## Minimum optical phonon frequency, Young's modulus and formation energy of crystals that contain cadmium

This table holds minimum optical phonon frequency, Young's modulus and formation energy for 17 crystals that contain cadmium. The calculations used PBEsol as implemented in VASP.

```
crystal                     min. optical phonon at Γ (cm⁻¹)  Young's modulus (GPa)  formation energy (eV/atom)
Hf2ZnCdO6 (R3)                                       105.98                    124                     -2.6423
Mg3CdO4 (Pm-3m)                                      140.76                    226                     -2.2627
MgIn4CdO8 (F-43m)                                     80.62                    137                     -1.7443
MgZnCdO3 (P2_1/m)                                     92.15                    160                     -1.7130
CsCdBr3 (cubic perovskite)                            31.16                     35                     -1.3736
CdO (wurtzite)                                        54.50                     46                     -1.0235
MgCd2Te3 (P3m1)                                       26.07                     36                     -0.5252
Zn4CdTe2Se3 (R3m)                                     25.54                     57                     -0.5009
MgZnCd2Te4 (P3m1)                                     23.55                     38                     -0.4742
Cd5Te4Se (I-4)                                        40.10                     38                     -0.4111
CdHgS2 (P3m1)                                         32.74                     45                     -0.3941
SrCd2Bi2 (P-3m1)                                      32.31                     33                     -0.3765
Ga2CdTe4 (I-4)                                        49.45                     44                     -0.3224
CdSn2Te2Se (P3m1)                                     56.43                     56                     -0.3224
CdHg4Te5 (Imm2)                                       20.11                     38                     -0.1885
CdPbP2 (I-42d)                                        47.31                     66                      0.1226
CdGeN2 (R3m)                                          83.57                    122                      0.2061
```

Where the Young's modulus is higher, the minimum optical phonon frequency is usually higher too. The trend fails for Zn4CdTe2Se3 and Cd5Te4Se. Zn4CdTe2Se3 has the higher Young's modulus of the two, 57 GPa against 38 GPa. Still, its minimum optical phonon frequency is lower, at 25.54 cm⁻¹ against 40.10 cm⁻¹.